The table below collects the calculated minimum direct gaps of 10 crystals of three elements, obtained with r2SCAN+D4 in the unnamed code. Structural relaxation preceded these calculations and was done with r2SCAN. The mean atomic mass in the table is not a result of the calculations but follows from the formula.

| crystal | mean atomic mass (u) | minimum direct gap (eV) |
|---|---|---|
| ZnCd2S3 (C2) | 64 | 1.79 |
| K2SiF6 (Fm-3m) | 24 | 8.60 |
| In5As4P (Cm) | 90 | 0.25 |
| MgZn4S5 (Imm2) | 45 | 2.90 |
| AlAgO2 (R-3m) | 42 | 3.38 |
| CaSb2O6 (P-31m) | 42 | 4.01 |
| Cd3SeS2 (P-3m1) | 80 | 0.96 |
| Cd2SO (P4/mmm) | 68 | 1.56 |
| GaInS3 (C2/m) | 56 | 0.71 |
| GaInO3 (C2/m) | 47 | 2.17 |

Where the minimum direct gap is larger, the mean atomic mass is usually lower. For Cd2SO, the minimum direct gap of 1.56 eV exceeds the 0.71 eV of GaInS3, yet its mean atomic mass is higher, 68 u against 56 u, contrary to the trend. Across the table, the minimum direct gap is largest for K2SiF6 (8.60 eV) and smallest for In5As4P (0.25 eV). Averaged over the 3 crystals that contain indium, the minimum direct gap comes to 1.04 eV, while the others average 3.31 eV.